## Poisson's ratio, bulk modulus and minimum optical phonon frequency across crystals that contain germanium

For 7 crystals that contain germanium, the Poisson's ratio, bulk modulus and minimum optical phonon frequency were calculated with SevenNet-0. The calculations were run in SevenNet 0.13.0, and the results are collected in the table below.

<table>
<tr><th>crystal</th><th>Poisson's ratio</th><th>bulk modulus (GPa)</th><th>min. optical phonon at Γ (cm⁻¹)</th></tr>
<tr><td>V2GeC (R3m)</td><td>0.39</td><td>185.0</td><td>114.1</td></tr>
<tr><td>Si10GeSn (Cm)</td><td>0.29</td><td>78.6</td><td>82.3</td></tr>
<tr><td>Si5GeSn2 (Cmm2)</td><td>0.31</td><td>61.8</td><td>81.1</td></tr>
<tr><td>Si9Ge (R3m)</td><td>0.28</td><td>90.8</td><td>73.0</td></tr>
<tr><td>Mn3CdGe2 (P6/mmm)</td><td>0.29</td><td>81.6</td><td>45.5</td></tr>
<tr><td>HfSi2GeO8 (Pmmm)</td><td>0.28</td><td>243.5</td><td>-88.2</td></tr>
<tr><td>Ge4Te3Se (Pm-3m)</td><td>0.25</td><td>61.5</td><td>-116.5</td></tr>
</table>

The minimum optical phonon frequency ranges from -116.5 cm⁻¹ for Ge4Te3Se to 114.1 cm⁻¹ for V2GeC. The minimum optical phonon frequency and the Poisson's ratio tend to increase together. The tendency does not hold for Si10GeSn and Si5GeSn2. Of the two, Si10GeSn has the higher minimum optical phonon frequency, at 82.3 cm⁻¹ compared with 81.1 cm⁻¹. Its Poisson's ratio, however, is lower: 0.29 compared with 0.31.

In this table, an imaginary frequency is written as a negative one. Any negative entry therefore signals an instability of the structure in this form.